Table of maximum atomic spin moment and maximum gap near the Fermi level for point defects in crystals that contain oxygen

The table lists the maximum atomic spin moment and maximum gap near the Fermi level of 18 point defects in crystals that contain oxygen. All values come from calculations with B3LYP in VASP. Before these calculations, a relaxation with PBE fixed the crystal structures.

| crystal | crystal structure | defect | max. spin moment of an atom (μB) | max. gap near the Fermi level (eV) |
|---|---|---|---|---|
| MgZnW2O8 | P2 | Ta-doped, cell of 24 atoms | 0.15 | 3.7 |
| CdSnO3 | R32 | Al-doped, cell of 30 atoms | 0.17 | 1.6 |
| TiO2 | C222_1 | F-doped, cell of 36 atoms | 0.24 | 4.0 |
| Cs2O | R-3m | Cs vacancy, cell of 35 atoms | 0.24 | 1.0 |
| Si2N2O | Cmc2_1 | 25% Bi | 0.24 | 3.1 |
| SiO2 | P3_121 | 11.1% B | 0.31 | 6.2 |
| HfTi2GeO8 | P2/m | O vacancy (next to 1 Hf and 2 Ti), cell of 23 atoms | 0.45 | 2.0 |
| MgZn2O3 | Cmc2_1 | Zn vacancy (site 1 of 2), cell of 23 atoms | 0.46 | 1.9 |
| Sn3PbO8 | Cmmm | Sn vacancy (site 2 of 2), cell of 23 atoms | 0.56 | 0.6 |
| ZrHfO4 | P-4m2 | Hf vacancy, cell of 23 atoms | 0.68 | 2.9 |
| ZrO2 | P4_2/nmc | 25% Ta | 0.71 | 4.0 |
| SnSiO4 | Cmmm | Nb-doped, cell of 24 atoms | 0.77 | 2.2 |
| CsBe2BO3F2 | R32 | B vacancy, cell of 35 atoms | 0.78 | 4.5 |
| BaSrTi2O6 | R3m | Ti vacancy (site 1 of 2), cell of 29 atoms | 0.84 | 2.0 |
| SiGeO4 | Cmmm | Fe-doped, cell of 24 atoms | 1.82 | 2.2 |
| Mn3Cd2O8 | P6_3mc | Cd vacancy (6-fold site), cell of 25 atoms | 2.94 | 1.5 |
| Ti3MnO8 | P6_3mc | Sn-doped, cell of 24 atoms | 2.98 | 3.8 |
| ScBiO3 | R3c | Mn-doped, cell of 30 atoms | 3.69 | 3.4 |

The table places SiO2 with 11.1% B at the top in maximum gap near the Fermi level with 6.2 eV and the Sn vacancy in Sn3PbO8 at the bottom with 0.6 eV. The table reveals no clear link between the maximum atomic spin moment and the maximum gap near the Fermi level.